## Calculated formation energies: crystals of two elements

Calculated formation energies of 15 crystals of two elements are given below. Method: PBE+D4. Program: the unnamed code. Mean atomic mass: from the formula, not from the calculations.

```
crystal             formation energy (eV/atom)  mean atomic mass (u)
MoPt2 (Immm)                            -0.395                   162
PdIn (CsCl type)                        -0.538                   111
GaSb (rock salt)                         0.022                    96
CdSe (rock salt)                        -0.505                    96
BeI2 (Ibam)                             -0.561                    88
ZrGe2 (Cmcm)                            -0.673                    79
BaO (CsCl type)                         -2.334                    77
NiGe (Pnma)                             -0.368                    66
RuAl (CsCl type)                        -0.676                    64
MgSe (zinc blende)                      -1.265                    52
SbO2 (C2/c)                             -1.425                    51
ZrSi2 (Cmcm)                            -0.737                    49
LaF3 (P6_3/mmc)                         -4.192                    49
KCl (zinc blende)                       -1.959                    37
BeCl2 (Ibam)                            -1.564                    27
```

As a tendency, formation energy is higher in crystals whose mean atomic mass is higher. The tendency does not hold for BaO and ZrSi2. Although the mean atomic mass of BaO (77 u) is higher than that of ZrSi2 (49 u), its formation energy (-2.334 eV/atom) is lower than that of ZrSi2 (-0.737 eV/atom). Of the crystals listed, GaSb has the highest formation energy and LaF3 the lowest.